## Calculated shear modulus, longitudinal speed of sound and Poisson's ratio of crystals of 5 elements

Here 9 crystals of 5 elements are set out with their shear modulus, longitudinal speed of sound and Poisson's ratio. None of these figures is measured: each was computed with PET-OMAD-S in UPET.

```
crystal	structure	shear modulus (GPa)	longitudinal speed of sound (km/s)	Poisson's ratio
Zn2CdHg5Se4S4	Amm2	17	3.4	0.36
Mg2ZnCdHg2Te6	Pmn2_1	13	3.1	0.35
ZnCd3TeSe2S	Cm	17	3.7	0.35
ScAlGaBP4	P1	28	6.2	0.34
Zn2Cd2TeSeS2	Fmm2	21	4.0	0.34
Mg2Ge2SbAs2P	C2	22	4.5	0.32
Cd3Pb9Te6Se4S2	C2/m	20	3.0	0.32
TiSn3Te3SeS4	Cm	16	3.2	0.28
YSc3GaInN6	Cm	95	7.2	0.27
```

The shear modulus is highest for YSc3GaInN6 (95 GPa) and lowest for Mg2ZnCdHg2Te6 (13 GPa). As a general tendency, where the longitudinal speed of sound is higher, the shear modulus is higher too. Compare TiSn3Te3SeS4 with Cd3Pb9Te6Se4S2: TiSn3Te3SeS4 has the higher longitudinal speed of sound, 3.2 km/s as against 3.0 km/s, and yet its shear modulus (16 GPa) is lower than that of Cd3Pb9Te6Se4S2 (20 GPa). Taking the 5 crystals that contain tellurium on their own, we find a mean shear modulus of 17 GPa. For the remainder the mean is 40 GPa.